### Mean nearest-neighbour distance and density of crystals of space group P6_3/mmc

Below you'll find 8 crystals of space group P6_3/mmc with their mean nearest-neighbour distance and density. These are calculated values. The method was LDA, run in SIESTA. The mean atomic mass is simply taken from the composition. Keep in mind that LDA usually underestimates volumes slightly. That makes the densities slightly too high.

```
crystal  mean nearest-neighbour distance (Å)  density (g/cm³)  mean atomic mass (u)
BaTl2                                 3.2070             9.44                182.03
ZnSn3                                 3.1271             7.48                105.38
Al3Sn                                 2.8900             4.43                 49.91
Al3Ge                                 2.8210             3.88                 38.39
Al3Si                                 2.7534             2.95                 27.26
Mg2HgPt                               2.6693             9.92                111.07
LiMg2Pt                               2.6132             6.15                 62.66
Ti4AlN3                               2.1531             4.97                 32.56
```

Mg2HgPt comes out with the highest density, 9.92 g/cm³. At the other end is Al3Si, with 2.95 g/cm³. Crystals with a higher density mostly have a higher mean atomic mass as well. It is a tendency, not a strict rule. Mg2HgPt and BaTl2 go against this. Mg2HgPt has the higher density, 9.92 g/cm³ against 9.44 g/cm³. Yet its mean atomic mass is lower, 111.07 u against 182.03 u. The atoms of BaTl2 are heavier than those of Mg2HgPt. Even so, BaTl2 is less dense. Each atom in BaTl2 has 32.0 Å³ of space, against 18.6 Å³ in Mg2HgPt. Since density is mean atomic mass divided by volume per atom, the extra room outweighs the extra mass. Split the table by whether the crystals contain aluminium. The 4 that do average 4.06 g/cm³ in density, the others 8.25 g/cm³. In the series Al3Si 2.95 g/cm³, Al3Ge 3.88 g/cm³, Al3Sn 4.43 g/cm³, one element moves down its group. Each step raises the density.